The table below lists the maximum shift of a host atom and maximum gap near the Fermi level of 10 gallium vacancies, calculated with PBE in the unnamed code.

| crystal | crystal structure | defect | max. shift of a host atom (Å) | max. gap near the Fermi level (eV) |
|---|---|---|---|---|
| AlGa5P6 | P3m1 | Ga vacancy (site 1 of 5), cell of 47 atoms | 0.1 | 0.9 |
| AlGa4P5 | Imm2 | Ga vacancy (site 2 of 2), cell of 29 atoms | 0.2 | 1.4 |
| Al2Ga3SbAs4 | Imm2 | Ga vacancy (site 1 of 3), cell of 29 atoms | 0.2 | 0.3 |
| ScGaCu2O4 | P-3m1 | Ga vacancy, cell of 31 atoms | 0.2 | 1.6 |
| MgGa2O4 | Imma | Ga vacancy (4-fold site), cell of 27 atoms | 0.2 | 1.8 |
| Al3Ga2InN6 | P1 | Ga vacancy (site 2 of 2), cell of 35 atoms | 0.3 | 1.5 |
| LuGaIn2O6 | R3 | Ga vacancy, cell of 39 atoms | 0.3 | 1.8 |
| ScGa3O6 | Cm | Ga vacancy (site 1 of 3), cell of 29 atoms | 0.4 | 2.3 |
| Mg3AlGaO6 | R3m | Ga vacancy, cell of 43 atoms | 0.4 | 2.8 |
| Al3Ga2InTe6 | – | Ga vacancy, sheet, cell of 35 atoms | 2.4 | 1.7 |

The maximum gap near the Fermi level ranged from 0.3 eV for the Ga vacancy in Al2Ga3SbAs4 to 2.8 eV for the Ga vacancy in Mg3AlGaO6. On the whole, the maximum gap near the Fermi level tended to be larger where the maximum shift of a host atom was larger. The Ga vacancy in Al3Ga2InN6 and the Ga vacancy in MgGa2O4 went against the tendency. The maximum shift of a host atom was larger for the Ga vacancy in Al3Ga2InN6 (0.3 Å) than for the Ga vacancy in MgGa2O4 (0.2 Å), while the maximum gap near the Fermi level of the Ga vacancy in Al3Ga2InN6 (1.5 eV) was smaller than that of the Ga vacancy in MgGa2O4 (1.8 eV). The 5 crystals that contain oxygen had a mean maximum gap near the Fermi level of 2.1 eV, the others one of 1.2 eV.